This entry collects gap between filled and empty levels and maximum atomic spin moment of 9 phosphorus vacancies, each obtained with PBEsol in Quantum ESPRESSO.

| crystal | crystal structure | defect | gap between filled and empty levels (eV) | max. spin moment of an atom (μB) |
|---|---|---|---|---|
| Al4GaP5 | Cm | P vacancy (site 2 of 5), cell of 29 atoms | 0.00 | 0.10 |
| GaAlP2 | R3m | P vacancy (next to 3 Al and 1 Ga), cell of 27 atoms | 0.00 | 0.12 |
| AgPS3 | C2/m | P vacancy, cell of 29 atoms | 0.04 | 0.15 |
| ScInPN | R3m | P vacancy, cell of 27 atoms | 0.00 | 0.16 |
| GaPO4 | I-4 | P vacancy, cell of 29 atoms | 0.05 | 0.16 |
| MgTi2P2O10 | P2_1/c | P vacancy, cell of 29 atoms | 0.69 | 0.29 |
| CsSbP2O8 | P-3 | P vacancy, cell of 35 atoms | 0.94 | 0.34 |
| FePS3 | – | P vacancy, sheet, cell of 29 atoms | 0.28 | 0.51 |
| NaPF6 | R-3 | P vacancy, cell of 31 atoms | 0.11 | 0.78 |

Crystals with a larger gap between filled and empty levels mostly have a larger maximum atomic spin moment as well, though not without exception. The tendency does not hold for the P vacancy in MgTi2P2O10 and the P vacancy in NaPF6. With a larger gap between filled and empty levels (0.69 eV against 0.11 eV), the P vacancy in MgTi2P2O10 still has a smaller maximum atomic spin moment (0.29 μB against 0.78 μB). The 3 crystals that contain oxygen have a mean gap between filled and empty levels of 0.56 eV, the others one of 0.07 eV.